Below are 9 crystals of four elements with their effective electron mass and minimum direct gap, as calculated in VASP with MS-PBEl.

| crystal | structure | electron mass (mₑ) | minimum direct gap (eV) |
|---|---|---|---|
| CaGaAsO | P6_3mc | 0.12 | 1.72 |
| CaAlAsO | P6_3mc | 0.32 | 2.82 |
| AgSiBO4 | I-4 | 0.50 | 3.24 |
| CaInAsO | P6_3mc | 0.13 | 1.02 |
| AgGeBO4 | I-4 | 0.39 | 2.41 |
| Sr2AgAuO4 | C2/m | 1.24 | 1.84 |
| NaSr2AuO4 | P4/mmm | 0.66 | 1.87 |
| AgSnBO4 | I-4 | 0.32 | 1.21 |
| Sr2CuAuO4 | C2/m | 1.60 | 1.49 |

The minimum direct gap ranges from 1.02 eV for CaInAsO up to 3.24 eV for AgSiBO4. Sorting by effective electron mass does not bring the minimum direct gap into any recognisable order. In the series CaAlAsO 2.82 eV, CaGaAsO 1.72 eV, CaInAsO 1.02 eV, only one element changes, moving down a group, and the minimum direct gap goes down every time. These results don't settle whether each crystal can be made. Some of them have only ever existed on paper.